Listed below are 8 films that contain indium with their surface energy, electron affinity, band gap and ionisation energy. These are calculated values, obtained with PBEsol in GPAW 26.7.0.

| crystal | crystal structure | film | surface energy (J/m²) | electron affinity (eV) | band gap (eV) | ionisation energy (eV) |
|---|---|---|---|---|---|---|
| InAlN2(100) | Pna2_1 | 5.7 Å | 1.65 | 4.175 | 1.312 | 5.487 |
| AlIn2P3(11-20) | P3m1 | 8.1 Å | 0.76 | 4.015 | 1.371 | 5.386 |
| AlInP2(11-20) | P3m1 | 8.0 Å | 0.70 | 3.916 | 1.692 | 5.607 |
| AlIn2Sb3(11-20) | P3m1 | 9.1 Å | 0.48 | 3.969 | 0.752 | 4.721 |
| InTlS2(11-20) | P6_3/mmc | 5.7 Å | 0.46 | 3.780 | 1.018 | 4.798 |
| InCuTe2(110) | I-42d | 6.5 Å | 0.36 | 4.586 | 0.253 | 4.839 |
| InBSb2(11-20) | P3m1 | 4.0 Å | 0.26 | 4.315 | 0.647 | 4.962 |
| AlInTe3(0001) | R-3 | 19.5 Å | 0.12 | 5.089 | 0.153 | 5.242 |

There is a general tendency for the band gap to be larger where the surface energy is higher. This does not hold for InAlN2(100) and AlInP2(11-20). The surface energy of InAlN2(100) is higher, at 1.65 J/m² against 0.70 J/m², but its band gap is smaller, at 1.312 eV against 1.692 eV. At 1.692 eV, the band gap of AlInP2(11-20) is the largest in the table. That of AlInTe3(0001), at 0.153 eV, is the smallest.